Calculated minimum direct gaps for crystals that contain sulfur

We calculated the minimum direct gaps of 12 crystals that contain sulfur with PBE0, using VASP. The results are listed below. These calculations start from structures relaxed with PBEsol. No calculation is needed for the mean atomic mass, since the formula determines it.

```json
[
  {"crystal": "MgS", "structure": "rock salt", "mean atomic mass (u)": 28.18, "minimum direct gap (eV)": 5.665},
  {"crystal": "MgS", "structure": "P6_3mc", "mean atomic mass (u)": 28.18, "minimum direct gap (eV)": 5.278},
  {"crystal": "K2BaS2", "structure": "P-3m1", "mean atomic mass (u)": 55.93, "minimum direct gap (eV)": 4.600},
  {"crystal": "Na6LiCuS4", "structure": "C2/m", "mean atomic mass (u)": 28.06, "minimum direct gap (eV)": 4.474},
  {"crystal": "Zn3Cd2Se2S3", "structure": "R3m", "mean atomic mass (u)": 67.51, "minimum direct gap (eV)": 2.972},
  {"crystal": "Zn4Te3S", "structure": "Pmm2", "mean atomic mass (u)": 84.55, "minimum direct gap (eV)": 2.641},
  {"crystal": "LiAgS2", "structure": "Pnnm", "mean atomic mass (u)": 44.73, "minimum direct gap (eV)": 2.239},
  {"crystal": "BaCu2S2", "structure": "I4/mmm", "mean atomic mass (u)": 65.71, "minimum direct gap (eV)": 2.012},
  {"crystal": "ZrTiS4", "structure": "P-4m2", "mean atomic mass (u)": 44.56, "minimum direct gap (eV)": 1.917},
  {"crystal": "MgPb2SeS2", "structure": "P-3m1", "mean atomic mass (u)": 96.97, "minimum direct gap (eV)": 1.910},
  {"crystal": "OsS2", "structure": "Pnnm", "mean atomic mass (u)": 84.78, "minimum direct gap (eV)": 1.751},
  {"crystal": "MgHg3Se2S2", "structure": "R3m", "mean atomic mass (u)": 106.02, "minimum direct gap (eV)": 1.096}
]
```

Compared pair by pair, the crystal whose minimum direct gap is larger usually has the lower mean atomic mass. Zn3Cd2Se2S3 and ZrTiS4 go against this tendency. Zn3Cd2Se2S3 has the larger minimum direct gap (2.972 eV against 1.917 eV), yet its mean atomic mass is higher: 67.51 u against 44.56 u. The minimum direct gap is largest for MgS (rock salt), at 5.665 eV, and smallest for MgHg3Se2S2, at 1.096 eV. The minimum direct gap hardly separates ZrTiS4 (1.917 eV) from MgPb2SeS2 (1.910 eV). Their mean atomic masses, 44.56 u and 96.97 u, are clearly apart. For the 3 entries that contain selenium, the mean minimum direct gap comes to 1.993 eV. The other entries average 3.397 eV.